Below are net spin moment per atom, formation energy and volume per atom of 11 crystals that contain calcium. None of the values is measured. They were computed in VASP with PBE+U. Mean atomic mass is derived from the formula. It is not an output of the calculations.

| crystal | structure | net moment per atom (μB) | formation energy (eV/atom) | volume per atom (Å³) | mean atomic mass (u) |
|---|---|---|---|---|---|
| CaCoGeO4 | Pnma | 0.4 | -2.357 | 13.3 | 33.66 |
| CaV4O9 | P4/n | 0.3 | -2.644 | 13.2 | 27.70 |
| CaGd3Pt2Si6 | P6/mmm | 1.8 | 0.047 | 26.9 | 89.21 |
| CaFe2As2O8 | P1 | 0.6 | -2.032 | 14.9 | 33.05 |
| Ca3CoGe5O14 | P321 | 0.1 | -2.453 | 12.7 | 33.32 |
| Ca2Fe3O5 | C2/m | 0.0 | -2.150 | 12.4 | 32.77 |
| Ca2Ni2SiO7 | P-42_1m | 0.0 | -2.331 | 13.0 | 28.14 |
| NaCaNiF6 | P-31c | 0.3 | -2.962 | 13.7 | 26.19 |
| KCaCrO3 | Cmce | 0.0 | -2.316 | 15.4 | 29.86 |
| Ca3VCuO6 | C2/c | 0.2 | -2.699 | 12.3 | 30.07 |
| CaMn2PbO6 | Amm2 | 0.6 | -2.024 | 12.1 | 45.31 |

The formation energy and the mean atomic mass tend to rise together. Crystals with a higher formation energy mostly have a higher mean atomic mass. The trend fails for Ca2Fe3O5 and CaCoGeO4. By formation energy, Ca2Fe3O5 is ahead: -2.150 eV/atom against -2.357 eV/atom. By mean atomic mass, the result is lower for Ca2Fe3O5: 32.77 u against 33.66 u. KCaCrO3 and Ca3CoGe5O14 form another exception. KCaCrO3 has the higher formation energy, at -2.316 eV/atom against -2.453 eV/atom. Yet its mean atomic mass is lower, at 29.86 u against 33.32 u. The highest formation energy belongs to CaGd3Pt2Si6, at 0.047 eV/atom. The lowest belongs to NaCaNiF6, at -2.962 eV/atom.